Results for crystals that contain zinc: band gap, mean nearest-neighbour distance and density

The table below gives the band gap, mean nearest-neighbour distance and density of 9 crystals that contain zinc. All values were calculated with rSCAN in GPAW.

| crystal | structure | band gap (eV) | mean nearest-neighbour distance (Å) | density (g/cm³) |
|---|---|---|---|---|
| MgZn2Cd3Te6 | P3m1 | 1.3 | 2.74 | 5.3 |
| Ti2ZnPd | P4/mmm | 0.0 | 2.72 | 7.2 |
| ScZnGe | P-62m | 0.0 | 2.63 | 5.8 |
| ZnCu | CsCl type | 0.0 | 2.53 | 8.6 |
| ZnCdSe2 | P3m1 | 1.2 | 2.50 | 5.4 |
| LiZnP | half-Heusler | 1.6 | 2.47 | 3.7 |
| Zn2PI | P3m1 | 1.2 | 2.41 | 4.6 |
| RbZnF3 | cubic perovskite | 4.6 | 2.22 | 5.0 |
| MgZn2O3 | P6_3mc | 1.9 | 1.97 | 4.8 |

The largest mean nearest-neighbour distance in the table belongs to MgZn2Cd3Te6, at 2.74 Å. The smallest belongs to MgZn2O3, at 1.97 Å. If one sorts the crystals by band gap, the mean nearest-neighbour distance mostly moves the other way: a larger band gap tends to come with a smaller mean nearest-neighbour distance. Compare MgZn2Cd3Te6 with ZnCu. The band gap of MgZn2Cd3Te6 is larger (1.3 eV against 0.0 eV), while its mean nearest-neighbour distance is larger (2.74 Å against 2.53 Å), contrary to the tendency.